Here are the Fermi velocity and volume per atom I calculated for 10 crystals that contain arsenic, using PBE+D3(BJ) as implemented in CP2K 2026.2.

| crystal | mean Fermi velocity (×10⁵ m/s) | volume per atom (Å³) |
|---|---|---|
| Cu2AsBr (P3m1) | 5.164 | 20.2 |
| CdSiAs2 (R3m) | 3.799 | 24.9 |
| ZnGeAs2 (R3m) | 4.725 | 23.0 |
| AlAs (rock salt) | 7.579 | 18.0 |
| Cu2AsCl (P3m1) | 6.057 | 18.2 |
| ZnPbAsI (Pmm2) | 3.859 | 34.2 |
| Hg2AsF (P3m1) | 6.169 | 23.5 |
| GePbAs2 (P3m1) | 3.707 | 30.2 |
| SrGeAs2 (P3m1) | 1.932 | 31.5 |
| Hg2AsI (P3m1) | 6.434 | 29.8 |

The Fermi velocity ranges from 1.932 ×10⁵ m/s for SrGeAs2 up to 7.579 ×10⁵ m/s for AlAs. The volume per atom and the Fermi velocity broadly run against each other here, so that a larger volume per atom usually comes with a lower Fermi velocity. An example that does not follow the pattern is Hg2AsI, whose volume per atom of 29.8 Å³ exceeds the 20.2 Å³ of Cu2AsBr, while the Fermi velocity of Hg2AsI (6.434 ×10⁵ m/s) is higher than that of Cu2AsBr (5.164 ×10⁵ m/s). ZnPbAsI is likewise out of line when set next to GePbAs2. It has the larger volume per atom of the two (34.2 Å³, against 30.2 Å³ for GePbAs2), while its Fermi velocity of 3.859 ×10⁵ m/s is higher than the 3.707 ×10⁵ m/s found for GePbAs2.